We calculated the work function and density of states near the Fermi level of 12 films with (110) faces with LDA, using GPAW, and the results are collected in the following table. The structures entering these calculations had been optimized with PBE.

| crystal | crystal structure | film | work function (eV) | DOS within 0.2 eV of the Fermi level (states/eV per atom) |
|---|---|---|---|---|
| NaBi(110) | – | 7 Å, Na at the surface | 4.014 | 0.9 |
| TiC(110) | rock salt | 12.3 Å | 4.247 | 0.4 |
| Sn(110) | I4_1/amd | 6.3 Å | 4.315 | 1.0 |
| Fe3CoB2(110) | Fmm2 | 3.6 Å | 4.317 | 1.0 |
| ScP(110) | rock salt | 11.3 Å | 4.448 | 0.2 |
| LiAg2Ge(110) | Heusler | 6.8 Å | 4.508 | 0.3 |
| AlCo(110) | CsCl type | 6.0 Å | 5.054 | 0.9 |
| CdTe(110) | rock salt | 6.4 Å | 5.084 | 0.5 |
| AlGaCo2(110) | P4/mmm | 8.1 Å | 5.090 | 0.8 |
| MgHgS2(110) | P4/mmm | 13.6 Å | 5.212 | 0.2 |
| Ir(110) | fcc | 4.1 Å | 5.218 | 1.7 |
| CuSnP2(110) | I-42d | 3.9 Å | 5.426 | 0.6 |

No clear relation between the density of states near the Fermi level and the work function is apparent in these data.